# Crystals of space group C2: bulk modulus, band gap and Poisson's ratio

Listed are 13 crystals of space group C2. For each, bulk modulus, band gap and Poisson's ratio were calculated with PBEsol, using the unnamed code.

<table>
<tr><th>crystal</th><th>bulk modulus (GPa)</th><th>band gap (eV)</th><th>Poisson's ratio</th></tr>
<tr><td>Al2GaAg3Se6</td><td>61.48</td><td>0.350</td><td>0.367</td></tr>
<tr><td>Al2Ag2Se3S</td><td>55.26</td><td>1.265</td><td>0.354</td></tr>
<tr><td>Li2Al2Te3Se</td><td>31.85</td><td>2.258</td><td>0.313</td></tr>
<tr><td>Cd2Sn2AsP3</td><td>62.10</td><td>0.150</td><td>0.301</td></tr>
<tr><td>BeCu2GeTe2Se2</td><td>65.05</td><td>0.000</td><td>0.295</td></tr>
<tr><td>Cd2As3P</td><td>46.32</td><td>0.409</td><td>0.294</td></tr>
<tr><td>MgGa2Te2Se2</td><td>32.86</td><td>1.455</td><td>0.277</td></tr>
<tr><td>Al2Ga3InP6</td><td>82.07</td><td>1.457</td><td>0.264</td></tr>
<tr><td>Ge3SnSe8</td><td>16.61</td><td>1.256</td><td>0.253</td></tr>
<tr><td>Ti2SnO6</td><td>6.31</td><td>3.669</td><td>0.032</td></tr>
<tr><td>SiGe2SnO8</td><td>14.11</td><td>2.931</td><td>0.028</td></tr>
<tr><td>Zr2SnO6</td><td>3.93</td><td>3.814</td><td>-0.083</td></tr>
<tr><td>Hf2SnO6</td><td>3.98</td><td>3.644</td><td>-0.101</td></tr>
</table>

Of all entries, Al2GaAg3Se6 has the highest Poisson's ratio, at 0.367, and Hf2SnO6 the lowest, at -0.101. The data show a general tendency for bulk modulus to increase as Poisson's ratio increases.

One exception: Poisson's ratio is 0.313 for Li2Al2Te3Se and 0.264 for Al2Ga3InP6, while bulk modulus is 31.85 GPa for Li2Al2Te3Se and 82.07 GPa for Al2Ga3InP6, so the bulk modulus of Li2Al2Te3Se is lower despite its higher Poisson's ratio. A further exception is Al2Ag2Se3S, which has the higher Poisson's ratio (0.354 against 0.295 for BeCu2GeTe2Se2), yet its bulk modulus is lower than that of BeCu2GeTe2Se2 (55.26 GPa against 65.05 GPa). Series with one element changing down a group: Ti2SnO6 0.032, Zr2SnO6 -0.083, Hf2SnO6 -0.101. Poisson's ratio falls monotonically. Some of these crystals exist only on paper. Calculations of this kind cannot show which of them can be made.